Calculated elastic constant C11, elastic constant C44, elastic constant C12 and density of crystals of four elements

UPET calculations at the PET-OMAD-S level were carried out for 11 crystals of four elements, and the resulting elastic constant C11, elastic constant C44, elastic constant C12 and density are tabulated below.

| crystal | structure | C11 (GPa) | C44 (GPa) | C12 (GPa) | density (g/cm³) |
|---|---|---|---|---|---|
| Ti2Nb2CN3 | P4mm | 468.8 | 128.54 | 235.6 | 6.891 |
| Ti2Ta3Si2C3 | R3m | 283.4 | 23.17 | 126.4 | 9.474 |
| Ta6AlGeC4 | P-6m2 | 331.9 | 158.52 | 122.9 | 13.141 |
| TaNb2WC2 | P3m1 | 401.5 | 56.16 | 121.3 | 11.914 |
| PtPbTeSe | P4/mmm | 136.3 | 6.99 | 109.7 | 10.586 |
| Zn2WGeO6 | R3 | 184.0 | 41.40 | 88.3 | 6.765 |
| BaSrHf2O6 | P4/mmm | 338.0 | 81.33 | 78.1 | 8.025 |
| LiBe2SiGe | P4/nmm | 126.8 | 37.36 | 53.6 | 3.004 |
| AlGa2In2P5 | I-4m2 | 130.8 | 47.49 | 32.1 | 4.118 |
| Cs2PbI5Br | I4mm | 12.9 | 5.43 | 14.4 | 5.162 |
| La2Sc2SiPb | I4mm | 125.0 | 5.42 | 4.8 | 6.277 |

The elastic constant C12 is mostly higher where the density is higher. An exception is formed by TaNb2WC2 and Ti2Nb2CN3: the density of TaNb2WC2 (11.914 g/cm³) is higher than that of Ti2Nb2CN3 (6.891 g/cm³), yet its elastic constant C12 (121.3 GPa) is lower than that of Ti2Nb2CN3 (235.6 GPa). A further exception is given by La2Sc2SiPb and LiBe2SiGe. The density of La2Sc2SiPb (6.277 g/cm³) is higher than that of LiBe2SiGe (3.004 g/cm³), yet the elastic constant C12 of La2Sc2SiPb (4.8 GPa) is lower than that of LiBe2SiGe (53.6 GPa). The elastic constant C12 is 235.6 GPa for Ti2Nb2CN3 and 88.3 GPa for Zn2WGeO6, a clear difference, even though the density is almost the same (6.891 g/cm³ and 6.765 g/cm³). Of all entries, the density is highest for Ta6AlGeC4 (13.141 g/cm³) and lowest for LiBe2SiGe (3.004 g/cm³). The mean density amounts to 11.510 g/cm³ among the 3 crystals that contain tantalum and to 6.354 g/cm³ among the rest.